# A comparison of mean nearest-neighbour distance and density of states near the Fermi level in crystals that contain rhodium

The table below lists the mean nearest-neighbour distance and density of states near the Fermi level of 9 crystals that contain rhodium. All values were calculated with LAK in VASP 6.6.1.

```
crystal,structure,mean nearest-neighbour distance (Å),DOS within 0.2 eV of the Fermi level (states/eV per atom)
CaRh2,cubic Laves,2.858,1.0
NbPtRh2,P4/mmm,2.786,0.7
TiRh,CsCl type,2.716,1.4
HfRhGe,P-62m,2.631,0.6
AlRh,CsCl type,2.603,0.2
Al3RhRu2,P-3m1,2.598,0.4
Al3NiRhIr,P3m1,2.544,0.5
Rh3Si2,P-3m1,2.433,0.2
NiRhAs,P4/nmm,2.392,0.2
```

As a rough trend, the density of states near the Fermi level is higher for crystals whose mean nearest-neighbour distance is larger. AlRh departs from this tendency: its mean nearest-neighbour distance is larger than that of Al3NiRhIr (2.603 Å against 2.544 Å), yet its density of states near the Fermi level is lower (0.2 states/eV per atom against 0.5 states/eV per atom).